Calculated band gaps for crystals that contain nitrogen

Here are 18 crystals that contain nitrogen with their band gaps. The values come from r2SCAN calculations run in the unnamed plane-wave code. Mean atomic mass comes from the formula alone, not from the calculations.

| crystal | structure | mean atomic mass (u) | band gap (eV) |
|---|---|---|---|
| AlN | zinc blende | 20 | 3.9 |
| ZrN | rock salt | 53 | 0.0 |
| Ge3N4 | P6_3/m | 39 | 2.7 |
| Y2AlN3 | I4/mmm | 41 | 0.9 |
| GaN | P6_3mc | 42 | 2.3 |
| Ta2N | rutile | 125 | 0.0 |
| BN | P6_3mc | 12 | 6.1 |
| B4As3N | I-42m | 35 | 1.5 |
| CsNO3 | Pmmn | 39 | 3.7 |
| Ca2ZnN2 | I4/mmm | 35 | 1.0 |
| SiC5N8 | Pm | 14 | 3.3 |
| Li2CN2 | I4/mmm | 11 | 4.0 |
| Si3N4 | P6_3/m | 20 | 5.0 |
| BN | rock salt | 12 | 1.4 |
| B4As3N | Pmm2 | 35 | 0.3 |
| AlN | wurtzite | 20 | 4.9 |
| GaN | Cmm2 | 42 | 2.0 |
| ScAl3N4 | P1 | 23 | 4.0 |

There is a rough inverse trend. A larger band gap usually comes with a lower mean atomic mass. Compare CsNO3 and BN (rock salt): CsNO3 has a band gap of 3.7 eV and BN (rock salt) one of 1.4 eV, so CsNO3 has the larger band gap. Its mean atomic mass is higher, though: 39 u for CsNO3, 12 u for BN (rock salt). The same thing happens with GaN (P6_3mc) and B4As3N (Pmm2). With 2.3 eV, GaN (P6_3mc) has the larger band gap (against 0.3 eV for B4As3N (Pmm2)), but its mean atomic mass is higher: 42 u against 35 u.